Here are 6 crystals of two elements with their bulk modulus and band gap. The values come from PBEsol calculations run in the unnamed code.

| crystal | bulk modulus (GPa) | band gap (eV) |
|---|---|---|
| Ta2N (P-3m1) | 288 | 0.00 |
| AlRh (CsCl type) | 212 | 0.00 |
| CoSb3 (skutterudite) | 97 | 0.27 |
| BaAl4 (I4/mmm) | 55 | 0.00 |
| MgSe (F-43m) | 48 | 2.52 |
| HgSe (P3_221) | 29 | 0.60 |

The band gap and the bulk modulus tend to move in opposite directions here. Where the band gap is larger, the bulk modulus is usually lower. CoSb3 and BaAl4 go against it. The band gap of CoSb3 is larger than that of BaAl4 (0.27 eV and 0.00 eV), but the bulk modulus of CoSb3 is higher: 97 GPa compared with 55 GPa.